I calculated the volume per atom, formation energy and density of 10 crystals that contain sulfur with PBEsol. The program used was VASP. The results are collected in the table. Unlike the other values, the mean atomic mass is not a result of the calculations. It is taken from the formula.

```
crystal            mean atomic mass (u)  volume per atom (Å³)  formation energy (eV/atom)  density (g/cm³)
MgS3 (P-42_1m)                     30.1                22.610                      -0.511             2.21
Mg6Cd2SeS7 (Cm)                    42.1                23.518                      -1.192             2.97
Li2MoGeS6 (R3)                     37.5                18.702                      -0.601             3.33
Al2Se2S (Imm2)                     48.8                23.653                      -0.879             3.43
Zn2BeSeS2 (I-4m2)                  47.1                18.430                      -0.809             4.25
MgZn5TeSe3S2 (Pm)                  65.0                22.763                      -0.717             4.74
CuAg3Sb4S8 (Pm)                    70.7                21.898                      -0.226             5.36
Sn4TeSeS2 (Pmmm)                   93.2                26.326                      -0.360             5.88
Zn2Hg3Se2S3 (Cm)                   98.7                24.031                      -0.395             6.82
TlCu2S2 (I4/mmm)                   79.1                18.289                      -0.286             7.18
```

Of all crystals in the table, TlCu2S2 has the highest density, at 7.18 g/cm³. MgS3 has the lowest density, at 2.21 g/cm³. The columns for mean atomic mass and density show a trend. The density mostly increases as the mean atomic mass increases. The trend does not hold for Mg6Cd2SeS7 and Li2MoGeS6. Mg6Cd2SeS7 has a mean atomic mass of 42.1 u, while Li2MoGeS6 has 37.5 u. However, Mg6Cd2SeS7 has a density of 2.97 g/cm³, which is lower than the 3.33 g/cm³ of Li2MoGeS6. Heavier atoms would make Mg6Cd2SeS7 denser. Its atoms, however, take up more room than those of Li2MoGeS6. The volumes per atom are 23.518 Å³ and 18.702 Å³. Because density is mean atomic mass divided by volume per atom, Mg6Cd2SeS7 ends up less dense. The 3 crystals that contain magnesium have a mean density of 3.31 g/cm³. The other crystals have a mean density of 5.18 g/cm³.